The table lists the maximum atomic spin moment and volume per atom of 8 crystals of four elements, calculated with r2SCAN in VASP.

```
crystal	max. spin moment of an atom (μB)	volume per atom (Å³)
Sr2FeWO6 (Fm-3m)	3.84	12.47
CaMgNi4O8 (I-4)	0.85	10.60
Al4CoPtRh2 (P4/mmm)	0.94	13.11
FeCoNi2B2 (Fmm2)	2.62	8.76
TiVPb2O6 (P4/mmm)	1.04	11.95
BaSc2FeO6 (R-3)	1.86	13.25
FeNiCu5Pt (Amm2)	3.23	12.09
Hf2TiWO8 (Pmmm)	1.38	11.78
```

BaSc2FeO6 has the largest volume per atom in the table, 13.25 Å³. The smallest is that of FeCoNi2B2, 8.76 Å³. No trend linking volume per atom to maximum atomic spin moment is evident in the data. Crystals that contain nickel (3 in the table) average 10.48 Å³ in volume per atom, against 12.51 Å³ for the others.